Using GPAW with PBE, the minimum direct gap and electron affinity were calculated for 12 films that contain oxygen, and the table below presents them side by side.

| crystal | crystal structure | film | minimum direct gap (eV) | electron affinity (eV) |
|---|---|---|---|---|
| TiO2(001) | P4_2/mnm | 4.4 Å | 1.4 | 4.1 |
| ZrO2(100) | I4_1/amd | 4.0 Å | 4.0 | 3.1 |
| CaWO4(001) | I4_1/a | 5.8 Å | 4.2 | 3.3 |
| TiSnO4(100) | I-4m2 | 3.9 Å | 3.2 | 4.9 |
| MgO(10-10) | wurtzite | 5.7 Å | 3.1 | 2.6 |
| ZrHfO4(010) | Pc | 10.1 Å | 3.4 | 3.7 |
| Ta2O5(010) | Cmmm | 13.1 Å | 2.0 | 4.6 |
| LuNbO4(001) | P2_1 | 10.7 Å | 2.6 | 1.3 |
| Cs2CuAgO2(010) | C2/m | 11.8 Å | 1.0 | 1.5 |
| TiSnPb2O6(100) | I4/m | 5.7 Å | 2.5 | 2.1 |
| In2O3(010) | Pbcn | 11.2 Å | 0.2 | 6.2 |
| Sr2ZnWO6(010) | P2_1/c | 11.4 Å | 2.2 | 3.6 |

Comparing the electron affinity with the minimum direct gap across the table, we find no consistent pattern connecting them.